# Computed formation energy and mean nearest-neighbour distance: crystals that contain copper

For 7 crystals that contain copper, formation energy and mean nearest-neighbour distance were calculated with PBEsol, using SIESTA 5.4.2. Unlike the other columns, mean atomic mass needs no calculation beyond the formula.

| crystal | structure | formation energy (eV/atom) | mean atomic mass (u) | mean nearest-neighbour distance (Å) |
|---|---|---|---|---|
| NiCu3 | Cmmm | 0.014 | 62 | 2.49 |
| Ni2Cu3 | C2/m | 0.027 | 62 | 2.45 |
| LiCuSi | P-62m | -0.099 | 33 | 2.45 |
| GaCuSiSnO6 | R3 | -1.737 | 38 | 1.87 |
| Ni4CuAgSn2 | R3m | 0.041 | 80 | 2.55 |
| Mg3Cu5O8 | Pm | -1.314 | 32 | 1.95 |
| TaAl7CuW2 | Cm | -0.124 | 73 | 2.63 |

Mean nearest-neighbour distance ranges from 1.87 Å for GaCuSiSnO6 to 2.63 Å for TaAl7CuW2. The mean atomic mass and the mean nearest-neighbour distance tend to rise together: a higher mean atomic mass mostly comes with a larger mean nearest-neighbour distance. Compare GaCuSiSnO6 and LiCuSi: the mean atomic mass is higher for GaCuSiSnO6 (38 u, against 33 u), but the mean nearest-neighbour distance is smaller (1.87 Å, against 2.45 Å).

Not every crystal here is known to be makeable. Calculations of this kind cannot settle that, and some of these crystals exist only on paper.